## Calculated elastic constant C11, volume per atom and bulk modulus for crystals of the Cu3Au type

For 11 crystals of the Cu3Au type, the elastic constant C11, volume per atom and bulk modulus were calculated with PBEsol using VASP 6.6.1, and the results are collected in the table.

```json
[
  {"crystal": "LuPt3", "C11 (GPa)": 303.49, "volume per atom (Å³)": 16.1, "bulk modulus (GPa)": 211.4},
  {"crystal": "Be3Ni", "C11 (GPa)": 187.40, "volume per atom (Å³)": 8.3, "bulk modulus (GPa)": 159.0},
  {"crystal": "TaIr3", "C11 (GPa)": 581.42, "volume per atom (Å³)": 14.7, "bulk modulus (GPa)": 358.9},
  {"crystal": "MgCd3", "C11 (GPa)": 80.67, "volume per atom (Å³)": 20.6, "bulk modulus (GPa)": 57.2},
  {"crystal": "NaZn3", "C11 (GPa)": 61.01, "volume per atom (Å³)": 17.0, "bulk modulus (GPa)": 44.6},
  {"crystal": "CoNi3", "C11 (GPa)": 318.74, "volume per atom (Å³)": 10.4, "bulk modulus (GPa)": 228.1},
  {"crystal": "CaIn3", "C11 (GPa)": 69.12, "volume per atom (Å³)": 24.9, "bulk modulus (GPa)": 43.9},
  {"crystal": "AuRh3", "C11 (GPa)": 346.43, "volume per atom (Å³)": 14.3, "bulk modulus (GPa)": 257.2},
  {"crystal": "Mg3In", "C11 (GPa)": 68.76, "volume per atom (Å³)": 22.1, "bulk modulus (GPa)": 43.0},
  {"crystal": "ZnFe3", "C11 (GPa)": 162.08, "volume per atom (Å³)": 11.5, "bulk modulus (GPa)": 141.9},
  {"crystal": "Cu3Ag", "C11 (GPa)": 186.51, "volume per atom (Å³)": 12.7, "bulk modulus (GPa)": 150.7}
]
```

On the whole, the elastic constant C11 was higher where the bulk modulus was higher, although the tendency was not strict. The tendency did not hold for NaZn3 and CaIn3. Although the bulk modulus of NaZn3 was higher (44.6 GPa, compared with 43.9 GPa), its elastic constant C11 came out lower (61.01 GPa, compared with 69.12 GPa). Of the crystals in the table, TaIr3 had the highest bulk modulus, at 358.9 GPa, and Mg3In the lowest bulk modulus, at 43.0 GPa.